The table lists defect formation energy and outward shift of the neighbours for 9 point defects in crystals that contain oxygen, calculated with PET-OMat-S in UPET 0.3.1.

| crystal | crystal structure | defect | defect formation energy (eV) | mean outward shift of neighbours (Å) |
|---|---|---|---|---|
| IrBiO4 | C2/c | Ir-on-Bi antisite, cell of 36 atoms | 2.9 | -0.05 |
| Li2TaNbO6 | R3 | Li-on-Ta antisite, cell of 40 atoms | 12.2 | 0.11 |
| Cu7AgO4 | R-3m | Cu vacancy (site 3 of 3), cell of 23 atoms | 0.5 | -0.14 |
| Ba3Hf2SnO9 | P-3m1 | Sn-on-Hf antisite, cell of 30 atoms | 6.0 | 0.01 |
| Ga2O3 | C2/m | O vacancy (site 1 of 3), cell of 29 atoms | 0.8 | -0.09 |
| Zr3HfO8 | P1 | Hf-on-Zr antisite (site 3 of 3), cell of 36 atoms | -0.3 | -0.01 |
| Mg2TiSnO6 | R3 | Sn vacancy, cell of 39 atoms | 9.1 | 0.23 |
| MgZnO2 | P3m1 | Zn-on-Mg antisite, −1.5% biaxial strain in the (0001) plane, cell of 36 atoms | 2.4 | 0.02 |
| MgZn3Cd2O6 | C2 | Zn vacancy (site 1 of 2), cell of 35 atoms | 5.5 | 0.36 |

Sorting by outward shift of the neighbours roughly sorts by defect formation energy as well, with higher defect formation energies mostly among crystals of larger outward shift of the neighbours. The tendency fails for the Hf-on-Zr antisite in Zr3HfO8 compared with the O vacancy in Ga2O3. Its outward shift of the neighbours is larger (-0.01 Å against -0.09 Å), but its defect formation energy is lower (-0.3 eV against 0.8 eV). The 3 crystals that contain magnesium have a mean outward shift of the neighbours of 0.20 Å, the others one of -0.03 Å. No crystal in the table exceeds the Zn vacancy in MgZn3Cd2O6 in outward shift of the neighbours (0.36 Å), and none falls below the Cu vacancy in Cu7AgO4 (-0.14 Å). All defects are neutral. Defect energies refer to exchange of atoms with the pure elements.